Density of states near the Fermi level and maximum atomic spin moment of crystals of space group Fm-3m that contain oxygen

Calculations with r2SCAN in GPAW gave the density of states near the Fermi level and maximum atomic spin moment of 8 crystals of space group Fm-3m that contain oxygen. The table below shows the results. The mean atomic mass depends only on the formula. The calculations do not affect it. Calculations of this kind do not show whether all of these crystals can be made. Some of them exist only on paper.

| crystal | mean atomic mass (u) | DOS within 0.2 eV of the Fermi level (states/eV per atom) | max. spin moment of an atom (μB) |
|---|---|---|---|
| Sr2CrPbO6 | 53.0 | 0.490 | 2.00 |
| Sr2CoWO6 | 51.4 | 0.435 | 2.68 |
| Sr2CrSnO6 | 44.2 | 0.435 | 2.01 |
| Sr2HfCrO6 | 50.2 | 0.401 | 1.99 |
| Sr2CrGeO6 | 39.6 | 0.369 | 2.04 |
| Sr2TiCrO6 | 37.1 | 0.366 | 1.97 |
| Ba2HfRuO6 | 65.0 | 0.292 | 1.45 |
| Ba2FeMoO6 | 52.2 | 0.181 | 3.86 |

The density of states near the Fermi level ranges from 0.181 states/eV per atom for Ba2FeMoO6 to 0.490 states/eV per atom for Sr2CrPbO6. No clear link between the density of states near the Fermi level and the maximum atomic spin moment appears in these data. In the series Sr2CrGeO6 0.369 states/eV per atom, Sr2CrSnO6 0.435 states/eV per atom, Sr2CrPbO6 0.490 states/eV per atom, one element moves down its group. The density of states near the Fermi level rises at each step. The table holds 5 crystals that contain chromium. The mean density of states near the Fermi level is 0.412 states/eV per atom for these and 0.303 states/eV per atom for the rest.